Here we look at 11 films that contain gold. For each one, PET-OMat-S calculations in UPET gave the surface energy and mean nearest-neighbour distance shown in the table.

| crystal | crystal structure | film | surface energy (J/m²) | mean nearest-neighbour distance (Å) |
|---|---|---|---|---|
| Ca2Au2Pb(100) | P4/mbm | 4.0 Å | 0.7 | 3.07 |
| LuAu(110) | CsCl type | 12.3 Å | 1.0 | 2.96 |
| InAu3(100) | Pmmn | 9.6 Å | 0.6 | 2.94 |
| Ag2Au(0001) | CdI2 type | 14.5 Å | 0.8 | 2.92 |
| Au4Pd(001) | C2/m | 12.0 Å | 0.9 | 2.82 |
| Na2Au2GePb(010) | Cm | 6.9 Å | 0.4 | 2.77 |
| YAuGe(11-20) | P6_3mc | 6.6 Å | 1.1 | 2.76 |
| CrAu4(110) | I4/m | 4.6 Å | 1.0 | 2.75 |
| CuAu2(0001) | P-3m1 | 13.3 Å | 0.6 | 2.67 |
| Al3Ni2Au3(110) | P4mm | 6.9 Å | 0.8 | 2.56 |
| Al4CuAu(110) | Cmme | 8.8 Å | 0.8 | 2.54 |

The surface energy ranges from 0.4 J/m² for Na2Au2GePb(010) up to 1.1 J/m² for YAuGe(11-20). Sorting by surface energy does not sort the crystals by mean nearest-neighbour distance in any clear way, so the two seem unrelated in this table.